Set: 7 films that contain chlorine. Quantities: electron affinity, ionisation energy and band gap. Source: PBE+D3(BJ) calculations in VASP. Relaxation of the structures preceded these runs and used PBEsol.

```
crystal        crystal structure    film  electron affinity (eV)  ionisation energy (eV)  band gap (eV)
Cd2PCl(11-20)               P3m1   8.6 Å                     4.4                   5.305            0.9
KClO4(001)                  Pnma   7.3 Å                     1.9                   7.523            5.6
KCl(001)               rock salt  12.5 Å                     1.2                   6.222            5.1
Rb2CdCl4(100)             I4/mmm  13.0 Å                     3.0                   6.197            3.2
Na2BrCl(110)              P4/mmm   5.8 Å                     2.0                   6.680            4.7
CuCl(11-20)             wurtzite   9.3 Å                     3.8                   5.173            1.3
CsRbCl2(110)              P4/mmm   6.7 Å                     1.1                   5.717            4.6
```

The electron affinity is largest for Cd2PCl(11-20) and smallest for CsRbCl2(110). The two values are 4.4 eV and 1.1 eV. In most cases, where the electron affinity is larger, the band gap is smaller. KClO4(001) goes against this. Its electron affinity is larger than that of CsRbCl2(110) (1.9 eV against 1.1 eV). Yet its band gap is larger (5.6 eV against 4.6 eV).